**Distance to the site's neighbours and change in volume per atom of point defects in crystals that contain cadmium**

The table below lists the distance to the site's neighbours and change in volume per atom of 18 point defects in crystals that contain cadmium, all calculated with PET-OMat-S in UPET 0.3.1.

```
crystal	crystal structure	defect	mean distance to neighbours (Å)	change in volume (%)
ZnCdSe2	P3m1	P-doped, cell of 36 atoms	2.43	-0.41
Cd5Se4S	Imm2	25% Br	2.95	6.21
Cd4HgTe5	R3m	Mg-doped, cell of 30 atoms	2.83	-0.40
Cd2Sn2Sb3P	C2	Pb-doped, cell of 32 atoms	2.88	0.56
ZnCdCu4Sn2S8	P-42m	Bi-doped, cell of 32 atoms	2.67	1.62
Cd3SeS2	P3m1	16.7% As	2.59	0.15
CdSnF6	R-3	Bi-doped, +3% biaxial strain in the (0001) plane, cell of 32 atoms	2.18	2.26
ZnCd3Hg2Te6	P3m1	25% In	2.94	1.42
CdO	rock salt	F-doped, cell of 32 atoms	2.49	1.07
Mg3CdO4	Amm2	In-doped, cell of 32 atoms	2.10	0.25
LiCdPt6	P4/mmm	Ni-doped, cell of 32 atoms	2.77	-1.59
Cd5Te3Se2	R3m	16.7% P	2.55	-0.57
ZrCdB2O6	R-3	Zn-doped, cell of 40 atoms	1.92	1.85
CdSnB4	Pmmm	12.5% As	2.72	-1.00
MgZn2CdO4	Pm	Li-doped, cell of 32 atoms	2.01	-0.51
CdCu2GeTe4	I-42m	Ga-doped, cell of 40 atoms	2.73	-0.41
Cd2SeS	P3m1	5.56% Ag	2.63	-0.32
CdP2	I4_122	Ge-doped, cell of 24 atoms	2.37	1.05
```

The change in volume per atom ranges from -1.59 % for Ni-doped LiCdPt6 up to 6.21 % for Cd5Se4S with 25% Br. No clear connection between the distance to the site's neighbours and the change in volume per atom can be read from these values. Compare Cd5Se4S with 25% Br and ZnCd3Hg2Te6 with 25% In. Their distance to the site's neighbours is almost equal (2.95 Å and 2.94 Å), while the change in volume per atom is 6.21 % for the first and 1.42 % for the second. For the 4 crystals that contain sulfur, the change in volume per atom averages 1.92 %, whereas the remaining crystals have a mean of 0.26 %.